# Table of ionisation energy and band gap for films with (110) faces

This table covers 8 films with (110) faces. Their ionisation energy and band gap were calculated with BLYP using VASP 6.6.1. The geometries used here come from an earlier relaxation with PBEsol.

| crystal | crystal structure | film | ionisation energy (eV) | band gap (eV) |
|---|---|---|---|---|
| ScPdSb(110) | half-Heusler | 4.4 Å | 3.72 | 0.470 |
| GaAlN2(110) | P4/mmm | 18.6 Å | 4.22 | 0.716 |
| Ge(110) | Ia-3 | 7.4 Å, H-capped | 4.29 | 0.521 |
| Al2SbAs(110) | – | 8 Å, Sb at the surface | 4.49 | 0.646 |
| HfPtSn2Te8(110) | – | 11 Å, Hf at the surface | 4.62 | 0.302 |
| AlAs(110) | – | 8 Å, As at the surface | 5.16 | 1.271 |
| BeSnP2(110) | I-42d | 3.8 Å | 5.16 | 1.035 |
| Al2AsP(110) | – | 8 Å, P at the surface | 5.31 | 1.367 |

The band gap and the ionisation energy mostly rise together in this table. GaAlN2(110) runs against this tendency: its band gap of 0.716 eV is larger than that of HfPtSn2Te8(110) (0.302 eV), yet its ionisation energy, 4.22 eV, is lower than the 4.62 eV of HfPtSn2Te8(110).

The 3 crystals that contain arsenic have a mean band gap of 1.095 eV. The others average 0.609 eV. Between HfPtSn2Te8(110), at 0.302 eV, and Al2AsP(110), at 1.367 eV, lie all other band gaps of the table.